### Survey of density and volume per atom across elemental crystals

The table below gives the density and volume per atom of 12 elemental crystals, calculated with r2SCAN in the unnamed plane-wave code.

| crystal | structure | density (g/cm³) | volume per atom (Å³) |
|---|---|---|---|
| Re | fcc | 20.96 | 14.76 |
| Nb | fcc | 8.25 | 18.69 |
| Cr | Cmcm | 7.45 | 11.59 |
| As | hcp | 6.58 | 18.91 |
| Ga | P6_3/mmc | 6.47 | 17.91 |
| Ta | fcc | 16.13 | 18.63 |
| B | bcc | 2.97 | 6.04 |
| Cr | bcc | 7.61 | 11.34 |
| Na | C2/m | 1.01 | 37.81 |
| Rh | R-3m | 12.43 | 13.75 |
| V | R-3m | 6.20 | 13.65 |
| Rb | Pm-3n | 1.48 | 95.67 |

In this table the volume per atom and the density vary without any obvious connection to one another. Density equals mean atomic mass over volume per atom. When these are given in u and Å³ respectively, the result is multiplied by 1.6605 to express it in g/cm³.

In terms of density, Re (20.96 g/cm³) and Na (1.01 g/cm³) mark the two ends of the range. As and Ta have almost the same volume per atom (18.91 Å³ and 18.63 Å³) but a clearly different density (6.58 g/cm³ and 16.13 g/cm³).